# Calculated minimum direct gaps for crystals that contain oxygen

For 8 crystals that contain oxygen, the table gives the minimum direct gaps as calculated with LDA using CP2K. Relaxation of the crystal structures was done first, with PBEsol. The mean atomic mass is derived from the formula alone.

| crystal | structure | mean atomic mass (u) | minimum direct gap (eV) |
|---|---|---|---|
| YAlO3 | cubic perovskite | 33 | 3.378 |
| ZrTiPb2O6 | Pmm2 | 65 | 2.241 |
| Sc3AlO6 | R3 | 26 | 4.408 |
| AlAgO2 | R-3m | 42 | 2.790 |
| KLaTiO4 | P4/nmm | 41 | 2.467 |
| BiFeO3 | R3c | 63 | 0.969 |
| La2ZrTiO7 | Cmc2_1 | 48 | 3.086 |
| LaAlO3 | cubic perovskite | 43 | 3.377 |

The minimum direct gap ranges from 0.969 eV for BiFeO3 to 4.408 eV for Sc3AlO6. Where the minimum direct gap is larger, the mean atomic mass is usually lower.

La2ZrTiO7 runs against this: its minimum direct gap is larger than that of KLaTiO4 (3.086 eV against 2.467 eV), yet its mean atomic mass is higher (48 u against 41 u). The 4 crystals that contain aluminium have a mean minimum direct gap of 3.488 eV. The others average 2.191 eV.